Using VASP at the r2SCAN level, we obtained the change in volume per atom, density of states near the Fermi level and distance to the site's neighbours of 6 zirconium-doped crystals, as listed below.

```
crystal      crystal structure                      defect  change in volume (%)  DOS within 0.4 eV of the Fermi level (states/eV per atom)  mean distance to neighbours (Å)
TiTa2NbAl12               Pmmm  Zr-doped, cell of 32 atoms                   1.3                                                      0.260                             2.86
YAl2               cubic Laves  Zr-doped, cell of 24 atoms                  −1.8                                                      0.440                             3.24
LaPd2Ge2                I4/mmm  Zr-doped, cell of 25 atoms                  −2.6                                                      0.504                             3.28
TaW                       Cmmm  Zr-doped, cell of 32 atoms                   0.6                                                      0.755                             2.83
YIr2               cubic Laves  Zr-doped, cell of 24 atoms                  −0.8                                                      0.706                             3.12
NbSiC2                    P3m1  Zr-doped, cell of 32 atoms                   1.0                                                      0.297                             2.16
```

With few exceptions, the change in volume per atom is smaller where the distance to the site's neighbours is larger. One departure from this trend involves Zr-doped TiTa2NbAl12 and Zr-doped TaW: although the distance to the site's neighbours of Zr-doped TiTa2NbAl12 is larger (2.86 Å versus 2.83 Å), its change in volume per atom, 1.3 %, is larger than that of Zr-doped TaW, 0.6 %.